**Computed values of ionisation energy and electron affinity for films with (10-10) faces**

For each of 10 films with (10-10) faces, we calculated the ionisation energy and electron affinity with HSE06, using VASP, and the results are collected in the table below. Before these calculations, the structures had been relaxed with another method, PBEsol.

| crystal | crystal structure | film | ionisation energy (eV) | electron affinity (eV) |
|---|---|---|---|---|
| InN(10-10) | wurtzite | 6.1 Å | 5.738 | 4.4 |
| Cd4Se3S(10-10) | – | 15 Å, S at the surface | 6.367 | 4.3 |
| CdS(10-10) | wurtzite | 14.3 Å | 6.527 | 4.1 |
| HgTe(10-10) | wurtzite | 4.0 Å | 5.414 | 3.8 |
| InP(10-10) | wurtzite | 10.8 Å | 5.531 | 3.7 |
| Ge(10-10) | P6_3/mmc | 6.9 Å, H-capped | 4.851 | 3.3 |
| SiGe3(10-10) | P6_3mc | 3.4 Å, H-capped | 5.349 | 2.8 |
| AlN(10-10) | wurtzite | 10.8 Å | 6.497 | 2.6 |
| ScAlN2(10-10) | R-3m | 3.5 Å | 4.841 | 2.3 |
| BN(10-10) | wurtzite | 8.8 Å | 7.195 | 2.0 |

The ionisation energy and the electron affinity seem to vary independently in this set of crystals, with no clear pattern linking them. In ionisation energy, CdS(10-10) and AlN(10-10) hardly differ (6.527 eV and 6.497 eV). In electron affinity, on the other hand, they are clearly different (4.1 eV and 2.6 eV).